Band gap, formation energy and volume per atom across crystals that contain calcium

This brief covers 12 crystals that contain calcium. The band gap, formation energy and volume per atom in the table come from my vdW-DF-C09 calculations in SIESTA 5.4.2. Mean atomic masses come from the chemical formulas and are not part of the computed results.

```
crystal,structure,band gap (eV),formation energy (eV/atom),volume per atom (Å³),mean atomic mass (u)
Ca2SO,P4/mmm,2.2,-2.6356,18.52,32
CaSnF6,Fm-3m,5.2,-3.1815,18.74,34
Ca3PbSe4,Pm-3m,1.2,-1.8076,26.45,80
CaSn3Se4,Pm-3m,0.0,-0.9616,27.11,89
Ca3SiO,Pm-3m,0.0,-1.7155,20.27,33
Ca2TiSnO6,Fm-3m,3.2,-2.8512,12.36,34
Ca3SbAs,Pm-3m,0.5,-0.9892,31.71,63
Ca2TaBiO6,P2_1/c,0.3,-2.7200,13.86,57
Ca2TiSnO6,P4/mmm,3.0,-2.8715,12.35,34
CaSn3Se2S2,P4/mmm,0.0,-1.0208,25.60,77
CaHfSnPbO6,F-43m,3.2,-2.5248,13.70,64
SrCaSn,Pnma,0.2,-0.8133,33.73,82
```

Where the volume per atom is larger, the formation energy is usually higher too. CaSnF6 and CaHfSnPbO6 do not fit the tendency. With 18.74 Å³ against 13.70 Å³, CaSnF6 has the larger volume per atom, while its formation energy of -3.1815 eV/atom is lower than the -2.5248 eV/atom of CaHfSnPbO6. I find the largest volume per atom for SrCaSn (33.73 Å³) and the smallest for Ca2TiSnO6 (P4/mmm) (12.35 Å³).